Calculated values: band gaps of crystals of two elements

The table below lists band gaps for 12 crystals of two elements, calculated with r2SCAN+SOC in the unnamed plane-wave code. The mean atomic mass is not a calculated result. It follows directly from the formula.

```
crystal     structure  band gap (eV)  mean atomic mass (u)
W2B            I4/mcm           0.00                126.16
InN       zinc blende           0.00                 64.41
TiAs        NiAs type           0.00                 61.39
InN          wurtzite           0.09                 64.41
WS2          P6_3/mmc           1.20                 82.65
ZrS2        CdI2 type           1.36                 51.78
InI              Cmcm           1.48                120.86
BaS3          P-42_1m           1.76                 58.38
GaSe              R3m           1.80                 74.35
K2Te     antifluorite           2.39                 68.60
Rb2S     antifluorite           2.46                 67.67
Li2Te    antifluorite           2.68                 47.16
```

Mean band gap: 0.52 eV for the 3 crystals that contain indium, 1.52 eV for the remaining ones. I see no consistent connection between band gap and mean atomic mass in these data.